Here we look at 11 crystals of space group F-43m. Their volume per atom and minimum optical phonon frequency were calculated with PBEsol in VASP and are given in the table.

<table>
<tr><th>crystal</th><th>volume per atom (Å³)</th><th>min. optical phonon at Γ (cm⁻¹)</th></tr>
<tr><td>BaSrHfPbO6</td><td>14.68</td><td>-154.19</td></tr>
<tr><td>Li2InAg</td><td>17.03</td><td>126.88</td></tr>
<tr><td>TiAlCuW</td><td>14.44</td><td>158.33</td></tr>
<tr><td>LiAgPtSn</td><td>16.33</td><td>126.65</td></tr>
<tr><td>NaInGeF6</td><td>15.66</td><td>50.78</td></tr>
<tr><td>KZn2Ga</td><td>20.67</td><td>73.06</td></tr>
<tr><td>BaNaZrNbO6</td><td>13.51</td><td>-60.18</td></tr>
<tr><td>Li2AgSn</td><td>17.02</td><td>127.42</td></tr>
<tr><td>HfAl2Ru</td><td>15.45</td><td>151.31</td></tr>
<tr><td>HfTiO4</td><td>26.86</td><td>42.08</td></tr>
<tr><td>CsLiMoO4</td><td>21.25</td><td>-82.03</td></tr>
</table>

The largest volume per atom belongs to HfTiO4 (26.86 Å³). The smallest volume per atom belongs to BaNaZrNbO6 (13.51 Å³). We see no clear link between the minimum optical phonon frequency and the volume per atom among these crystals. Negative values in the phonon table should be read as imaginary frequencies, and any imaginary frequency tells us the structure is not stable in the form given here.